**Calculated density and volume per atom of crystals that contain antimony**

With LDA in CP2K, the density and volume per atom were calculated for 21 crystals that contain antimony. The table collects the results. The mean atomic mass is not a result of the calculations. It follows directly from the chemical formula.

```
crystal,density (g/cm³),mean atomic mass (u),volume per atom (Å³)
V3BiSb (R-3m),9.2,97,17.456
InBiSb (P6_3/mmc),8.8,149,28.103
LaAgSb2 (P4/nmm),8.1,123,25.268
Bi3SbTe6 (Pm),7.6,151,33.228
SnSb (Pmna),7.4,120,27.089
Bi2Sb2Te5S (Cm),7.2,133,30.891
GaSb (I-4m2),7.1,96,22.533
CoNiSi2Sb2 (R3m),7.1,70,16.375
GeSnSb4Te8 (R-3m),6.6,121,30.471
Ge2Sb2Se5 (P-3m1),6.1,87,23.592
AlSbTe2Se (R3m),6.0,97,26.695
Ga2SbAs (Pmn2_1),5.6,84,24.937
AlGa4InSb6 (P3m1),5.5,96,28.900
In4SbAsP2 (Cm),5.4,90,27.613
SnSbCl (P3m1),5.4,92,28.333
SbAsI6 (R3),5.4,120,36.975
Ga4SbAs2P (Pmm2),5.3,73,22.820
Ga2SbP (I-42d),5.2,73,23.357
AlInSbAs (R3m),5.0,85,27.892
Ga4SbAsP2 (Cm),5.0,67,22.167
Al5InSbAs5 (Pm),4.3,62,24.079
```

As a tendency, volume per atom and mean atomic mass rise together. Entries with a larger volume per atom generally show a higher mean atomic mass. Not every pair follows this. Ga2SbAs has a larger volume per atom than V3BiSb, 24.937 Å³ against 17.456 Å³, yet its mean atomic mass is lower: 84 u against 97 u. The largest volume per atom in the table belongs to SbAsI6, at 36.975 Å³, and the smallest to CoNiSi2Sb2, at 16.375 Å³. For the crystals that contain tellurium, 4 in number, the mean volume per atom is 30.321 Å³. The rest come to 25.146 Å³.